Crystals of space group P3m1 that contain phosphorus: band gaps

Calculated values, rSCAN in GPAW 26.7.0: band gaps for 13 crystals of space group P3m1 that contain phosphorus, one row per crystal. The crystal structures had been relaxed with r2SCAN before these calculations. Unlike the other columns, the mean atomic mass is not computed but read off the formula.

```
crystal	mean atomic mass (u)	band gap (eV)
In2BAsP2	62.9	0.00
In2SbP	95.6	0.00
AlInBiP	95.4	0.00
AlInSbP	73.6	0.40
Al2GaP2N	33.3	0.58
Al3SbAsP	51.4	0.80
GaIn5P6	69.1	0.81
AlIn2AsP2	65.6	1.07
Al2GaInP4	45.3	1.51
AlInAsP	61.9	1.66
Al3AsP2	36.3	1.69
Al2InAsP2	50.9	1.69
Al2GaAsP2	43.4	1.74
```

Where the mean atomic mass is higher, the band gap is usually smaller. The rule is not strict. AlInAsP and Al2GaP2N do not fit the trend: mean atomic mass 61.9 u against 33.3 u, yet band gap 1.66 eV against 0.58 eV, so the band gap of AlInAsP is larger.